Calculated Debye temperature and elastic constant C12 of crystals that contain oxygen

Below are 8 crystals that contain oxygen. For each, Debye temperature and elastic constant C12 were calculated with PET-MAD-S 1.6, using UPET 0.3.1.

```json
[
  {"crystal": "ReMoO6", "structure": "P4mm", "elastic Debye temperature (K)": 535.31, "C12 (GPa)": 207.0},
  {"crystal": "WO3", "structure": "P4/nmm", "elastic Debye temperature (K)": 483.70, "C12 (GPa)": 168.5},
  {"crystal": "Mg4Sb2O9", "structure": "P-3c1", "elastic Debye temperature (K)": 646.02, "C12 (GPa)": 105.2},
  {"crystal": "Cu2PtO4", "structure": "I4_1/a", "elastic Debye temperature (K)": 353.05, "C12 (GPa)": 99.9},
  {"crystal": "SrTiO3", "structure": "cubic perovskite", "elastic Debye temperature (K)": 684.11, "C12 (GPa)": 98.0},
  {"crystal": "WO3", "structure": "P6/mmm", "elastic Debye temperature (K)": 557.91, "C12 (GPa)": 90.0},
  {"crystal": "LaLuV2O8", "structure": "I-4m2", "elastic Debye temperature (K)": 374.63, "C12 (GPa)": 42.4},
  {"crystal": "TeO3", "structure": "R-3c", "elastic Debye temperature (K)": 600.09, "C12 (GPa)": -13.3}
]
```

Here the elastic constant C12 says little about the Debye temperature. No clear trend is seen. The elastic constant C12 is highest for ReMoO6 (207.0 GPa) and lowest for TeO3 (-13.3 GPa).